The 8 point defects in crystals that contain molybdenum below are listed with their substitution energy and change in volume per atom, computed by PBEsol in the unnamed code.

```json
[
  {"crystal": "Mo", "crystal structure": "bcc", "defect": "Rh-doped, cell of 32 atoms", "substitution energy (eV)": 0.5, "change in volume (%)": -0.31},
  {"crystal": "BaMoO4", "crystal structure": "I4_1/a", "defect": "Na-doped, cell of 24 atoms", "substitution energy (eV)": 5.8, "change in volume (%)": -2.73},
  {"crystal": "MoP", "crystal structure": "WC type", "defect": "Nb-doped, cell of 36 atoms", "substitution energy (eV)": -0.6, "change in volume (%)": 0.52},
  {"crystal": "WMoSi2Ge2", "crystal structure": "Amm2", "defect": "Mn-doped, cell of 36 atoms", "substitution energy (eV)": 0.5, "change in volume (%)": -0.87},
  {"crystal": "Mo3B2", "crystal structure": "P4/mbm", "defect": "Nb-doped, cell of 30 atoms", "substitution energy (eV)": -0.2, "change in volume (%)": 0.60},
  {"crystal": "MoB2", "crystal structure": "R-3m", "defect": "W-doped, cell of 24 atoms", "substitution energy (eV)": 0.3, "change in volume (%)": 0.06},
  {"crystal": "MoN", "crystal structure": "P6_3/mmc", "defect": "Zn-doped, cell of 32 atoms", "substitution energy (eV)": 1.6, "change in volume (%)": 0.13},
  {"crystal": "VMoN2", "crystal structure": "P-6m2", "defect": "Ta-doped, cell of 36 atoms", "substitution energy (eV)": 0.4, "change in volume (%)": 1.47}
]
```

Ta-doped VMoN2 has the largest change in volume per atom in the table, 1.47 %. The smallest is that of Na-doped BaMoO4, -2.73 %. Crystals with a larger change in volume per atom tend to have a lower substitution energy. The trend does not hold for Ta-doped VMoN2 relative to Nb-doped MoP: change in volume per atom 1.47 % against 0.52 %, substitution energy 0.4 eV against -0.6 eV. The crystal with the larger change in volume per atom thus has the higher substitution energy. All defects are taken as neutral, and their energies are for atoms exchanged with the pure elements.